Data: volume per atom and minimum optical phonon frequency of 8 crystals that contain zinc, each value calculated in UPET 0.3.1 with PET-OMat-S.

| crystal | structure | volume per atom (Å³) | min. optical phonon at Γ (cm⁻¹) |
|---|---|---|---|
| ZnHg5Se5S | Pm | 28.829 | 18.4 |
| Zn5TeS4 | I-4m2 | 21.916 | 47.5 |
| Zn8Se3S5 | P3m1 | 21.454 | 29.0 |
| ZnPt6Sn | P4/mmm | 15.921 | 44.5 |
| Zn3Mo | Cu3Au type | 14.456 | 156.0 |
| Ba3Nb2ZnO9 | P-3m1 | 14.353 | 88.3 |
| ZnFeNiAu | Pmm2 | 13.792 | 79.9 |
| MnZn3 | Cu3Au type | 12.935 | 156.6 |

- Crystals with a larger volume per atom mostly have a lower minimum optical phonon frequency.
- Compare Zn3Mo with ZnFeNiAu: the volume per atom is 14.456 Å³ and 13.792 Å³, so Zn3Mo has the larger volume per atom. The minimum optical phonon frequency of Zn3Mo (156.0 cm⁻¹) is nevertheless higher than that of ZnFeNiAu (79.9 cm⁻¹).
- Averaged over the 3 crystals that contain sulfur, the volume per atom is 24.066 Å³. Averaged over the others, it is 14.291 Å³.